### Calculated band gaps of crystals with the cubic perovskite structure

The entries in the table are the band gaps of 18 crystals with the cubic perovskite structure, computed with revPBE in FLEUR MaX-R8.1. Before these calculations, the structures were relaxed with a different method, PBE. Unlike the other columns, the mean atomic mass needs no calculation. It is fixed by the formula alone.

| crystal | mean atomic mass (u) | band gap (eV) |
|---|---|---|
| CaHfO3 | 53 | 3.76 |
| LaFeSe3 | 86 | 0.00 |
| CsTlCl3 | 89 | 0.00 |
| CaSnO3 | 41 | 1.42 |
| CsMgF3 | 43 | 6.93 |
| CsTlI3 | 144 | 0.00 |
| CaZrO3 | 36 | 3.34 |
| BaTiO3 | 47 | 1.78 |
| SrZrO3 | 45 | 3.35 |
| KTaO3 | 54 | 2.20 |
| PbZrO3 | 69 | 2.39 |
| RbMgF3 | 33 | 7.15 |
| BaSnO3 | 61 | 0.45 |
| BaZrO3 | 55 | 3.19 |
| LaFeS3 | 58 | 0.00 |
| KBiO3 | 59 | 0.00 |
| MgAgF3 | 38 | 2.26 |
| SrTiO3 | 37 | 1.86 |

Exchanging one element for its heavier neighbours in the same group gives no steady trend in the band gap, as CaZrO3 3.34 eV, SrZrO3 3.35 eV, BaZrO3 3.19 eV shows. On the whole, the mean atomic mass is lower where the band gap is larger.

CaHfO3 and SrTiO3 go against this trend. CaHfO3 has the larger band gap of the two (3.76 eV against 1.86 eV), yet its mean atomic mass, 53 u, is higher than that of SrTiO3, 37 u. Another case of this kind is BaZrO3 compared with CaSnO3. Although the band gap of BaZrO3 (3.19 eV) is larger than that of CaSnO3 (1.42 eV), the mean atomic mass of BaZrO3 (55 u) is higher than that of CaSnO3 (41 u). If we separate the 3 crystals that contain magnesium from the others, their mean band gap is 5.45 eV against 1.58 eV.